**Calculated density, volume per atom and density of states near the Fermi level for crystals of two elements**

Below are 11 crystals of two elements. Their density, volume per atom and density of states near the Fermi level come from HSE12 calculations carried out in the unnamed plane-wave code. Unlike the other columns, the mean atomic mass comes directly from the formula, not from the calculations.

```
crystal   structure  mean atomic mass (u)  density (g/cm³)  volume per atom (Å³)  DOS within 0.2 eV of the Fermi level (states/eV per atom)
AuSn      NiAs type                   158             11.5                  22.9                                                       0.30
AlPd7        I4/mmm                    96             10.9                  14.7                                                       0.58
Re3Sn         Pm-3n                   169             17.8                  15.8                                                       0.78
Ni4Mo          I4/m                    66              9.8                  11.2                                                       0.52
TeS3           R-3c                    56              4.5                  20.5                                                       0.29
NbRh3    Cu3Au type                   100             11.8                  14.1                                                       0.31
Ta2N          P-31m                   125             15.8                  13.2                                                       0.23
NbS       NiAs type                    62              6.8                  15.2                                                       0.47
Pt4Mo          I4/m                   175             19.5                  14.9                                                       0.57
AgPt         P4/nmm                   151             15.5                  16.2                                                       0.36
V3Ge          Pm-3n                    56              7.2                  13.1                                                       0.68
```

Crystals with a higher density mostly have a higher mean atomic mass as well. Ta2N and AuSn go against this tendency: Ta2N has the higher density (15.8 g/cm³ against 11.5 g/cm³), yet its mean atomic mass, 125 u, is lower than that of AuSn, 158 u. More room per atom makes AuSn less dense than Ta2N. The volume per atom is 22.9 Å³ for AuSn and 13.2 Å³ for Ta2N, and this more than offsets the higher mean atomic mass of AuSn. Of all entries, Pt4Mo has the highest density (19.5 g/cm³) and TeS3 has the lowest (4.5 g/cm³).